This table brings together the work function and surface energy of 8 films with (110) faces. The numbers come from calculations with PBEsol in Quantum ESPRESSO.

\begin{tabular}{lrrrr}
\hline
crystal & crystal structure & film & work function (eV) & surface energy (J/m²) \\
\hline
TiVSi4(110) & F222 & 6.0 Å & 4.311 & 2.6 \\
AgW4(110) & I4/mmm & 4.6 Å & 4.881 & 2.4 \\
Ti2NbN3(110) & I4/mmm & 8.6 Å & 2.999 & 1.4 \\
In2Au(110) & antifluorite & 4.6 Å & 4.292 & 0.7 \\
NiCu5(110) & P4/mmm & 5.3 Å & 4.837 & 2.0 \\
BeCo(110) & CsCl type & 7.3 Å & 5.082 & 3.1 \\
VNi2(110) & Immm & 10.2 Å & 4.989 & 2.6 \\
TaC(110) & zinc blende & 5.1 Å & 4.088 & 2.4 \\
\hline
\end{tabular}

There is a general tendency for a larger work function to come with a higher surface energy, with some exceptions. Compare TiVSi4(110) with AgW4(110): the surface energy is higher for TiVSi4(110) (2.6 J/m² against 2.4 J/m²), while the work function is smaller (4.311 eV against 4.881 eV). Among these crystals, BeCo(110) has the highest surface energy, at 3.1 J/m², while In2Au(110) has the lowest surface energy, at 0.7 J/m².